**Densities of states near the Fermi level of crystals that contain oxygen**

The densities of states near the Fermi level given here for 14 crystals that contain oxygen were calculated, with PBE as the method and ABINIT as the code. Before these calculations, the structures had been relaxed with PBEsol. The column with the mean atomic mass needs no calculation, since the formula fixes it.

```
crystal    structure  mean atomic mass (u)  DOS within 0.2 eV of the Fermi level (states/eV per atom)
MoSO          P4/nmm                 48.00                                                       0.55
SnSO          P4/nmm                 55.59                                                       0.44
IrMoO5          Amm2                 52.60                                                       0.26
IrO2        I4_1/amd                 74.74                                                       0.59
Sr2TiTaO6     P4/mmm                 50.01                                                       0.20
WO2           rutile                 71.95                                                       0.30
Ba2NbVO6      P4/mmm                 51.45                                                       0.28
CaCdO2        P4/mmm                 46.12                                                       0.08
NbRuO4          Cmmm                 43.00                                                       0.67
CaCuO2        P4/mmm                 33.91                                                       0.18
In2O           Pn-3m                 81.88                                                       0.51
Ba2TiTaO6     P4/mmm                 59.95                                                       0.23
KVO2          P4/mmm                 30.51                                                       0.58
PtSO          P4/nmm                 81.05                                                       0.52
```

Of all entries, NbRuO4 has the highest density of states near the Fermi level (0.67 states/eV per atom), while CaCdO2 has the lowest (0.08 states/eV per atom). The density of states near the Fermi level does not follow the mean atomic mass in any clear way in this set.